Films that contain fluorine: mean nearest-neighbour distance, ionisation energy, surface energy and band gap

Table of mean nearest-neighbour distance, ionisation energy, surface energy and band gap for 6 films that contain fluorine. The calculations were done in SIESTA 5.4.2 with PBE.

| crystal | crystal structure | film | mean nearest-neighbour distance (Å) | ionisation energy (eV) | surface energy (J/m²) | band gap (eV) |
|---|---|---|---|---|---|---|
| CaF2(111) | fluorite | 6.2 Å | 2.3654 | 7.6 | 0.485 | 6.994 |
| PbF2(111) | fluorite | 6.9 Å | 2.4796 | 6.5 | 0.259 | 4.494 |
| Cs2SiF6(110) | Fm-3m | 12.5 Å | 2.0386 | 7.6 | 0.187 | 6.858 |
| CdF2(111) | fluorite | 19.0 Å | 2.3779 | 8.0 | 0.472 | 3.000 |
| YF3(10-10) | P-3m1 | 6.8 Å | 2.2188 | 8.7 | 0.337 | 7.157 |
| YOF(0001) | R-3m | 6.3 Å | 2.3085 | 6.1 | 1.040 | 4.963 |

Roughly speaking, band gap runs against mean nearest-neighbour distance: a larger mean nearest-neighbour distance mostly goes with a smaller band gap. Compare CaF2(111) with Cs2SiF6(110): mean nearest-neighbour distance is 2.3654 Å and 2.0386 Å, band gap is 6.994 eV and 6.858 eV. So CaF2(111) has the larger mean nearest-neighbour distance but the larger band gap. CaF2(111) and CdF2(111) sit side by side in mean nearest-neighbour distance, at 2.3654 Å and 2.3779 Å, but come apart in band gap, at 6.994 eV and 3.000 eV. The band gap runs from 3.000 eV for CdF2(111) up to 7.157 eV for YF3(10-10).